### Results for films with (001) faces that contain nickel: density of states near the Fermi level, work function and net spin moment per atom

Here we report calculated density of states near the Fermi level, work function and net spin moment per atom for 8 films with (001) faces that contain nickel. All values come from r2SCAN calculations run in VASP. We used structures that had previously been relaxed with PBEsol.

| crystal | crystal structure | film | DOS within 0.2 eV of the Fermi level (states/eV per atom) | work function (eV) | net moment per atom (μB) |
|---|---|---|---|---|---|
| FeNi2(001) | P2/m | 18.1 Å | 0.8 | 5.0 | 1.431 |
| NiCu(001) | – | 8 Å, Cu at the surface | 1.0 | 4.3 | 0.191 |
| NiPd(001) | C2/m | 13.0 Å | 1.0 | 4.7 | 0.596 |
| Ni(001) | fcc | 12.1 Å | 1.3 | 5.0 | 0.733 |
| FeNi(001) | C2/m | 8.5 Å | 0.7 | 4.1 | 1.812 |
| CoNi4(001) | C2/m | 5.2 Å | 1.2 | 4.6 | 0.966 |
| FeNi2Ru(001) | – | 9 Å, Ru at the surface | 0.8 | 4.6 | 1.368 |
| Co4Ni(001) | Immm | 12.2 Å | 0.9 | 4.3 | 1.594 |

The net spin moment per atom and the density of states near the Fermi level largely run against each other here: a larger net spin moment per atom usually comes with a lower density of states near the Fermi level. One exception is given by Ni(001) and NiCu(001): the net spin moment per atom is larger for Ni(001) (0.733 μB) than for NiCu(001) (0.191 μB), while the density of states near the Fermi level is higher for Ni(001) (1.3 states/eV per atom) than for NiCu(001) (1.0 states/eV per atom). The 3 crystals that contain iron have a mean net spin moment per atom of 1.537 μB, compared with 0.816 μB for the rest.